## A comparison of mean nearest-neighbour distance and surface energy for films with (100) faces

This table gives calculated values of the mean nearest-neighbour distance and surface energy for 14 films with (100) faces, with every calculation done in SevenNet at the SevenNet-0 level.

| crystal | crystal structure | film | mean nearest-neighbour distance (Å) | surface energy (J/m²) |
|---|---|---|---|---|
| Mg3Zn2O5(100) | C2/m | 17.5 Å | 2.057 | 2.215 |
| Pt2SiGe(100) | Pmn2_1 | 3.6 Å | 2.380 | 0.970 |
| SrCu2O3(100) | Cmmm | 7.8 Å | 2.005 | 0.734 |
| TaNb4Ru5(100) | C2/m | 13.2 Å | 2.607 | 1.520 |
| ReGe2(100) | C2/m | 12.0 Å | 2.559 | 1.192 |
| CuSnO2(100) | I4mm | 7.7 Å | 1.986 | 0.499 |
| NiPdGe2(100) | Pmn2_1 | 7.0 Å | 2.395 | 0.861 |
| Ti3Nb(100) | I4/mmm | 4.0 Å | 2.746 | 1.629 |
| Fe3Ni2Pt(100) | Cmmm | 7.3 Å | 2.467 | 1.750 |
| TiAg(100) | P4/nmm | 10.2 Å | 2.786 | 1.423 |
| MoO2(100) | P4_2/mnm | 4.7 Å | 1.980 | 1.152 |
| In3As2P(100) | Imm2 | 4.3 Å | 2.590 | 0.390 |
| Sr2MgSb2(100) | Cmc2_1 | 4.7 Å | 2.975 | 0.560 |
| Ga5SbP4(100) | I-4m2 | 3.9 Å | 2.337 | 0.469 |

The mean nearest-neighbour distance ranges from 1.980 Å for MoO2(100), which has the smallest mean nearest-neighbour distance, up to 2.975 Å for Sr2MgSb2(100), which has the largest mean nearest-neighbour distance. For these crystals, the mean nearest-neighbour distance and the surface energy vary without any clear connection to each other. The crystals ReGe2(100) and In3As2P(100) show that a similar mean nearest-neighbour distance does not mean a similar surface energy, since their mean nearest-neighbour distance values are 2.559 Å and 2.590 Å but their surface energy values are 1.192 J/m² and 0.390 J/m².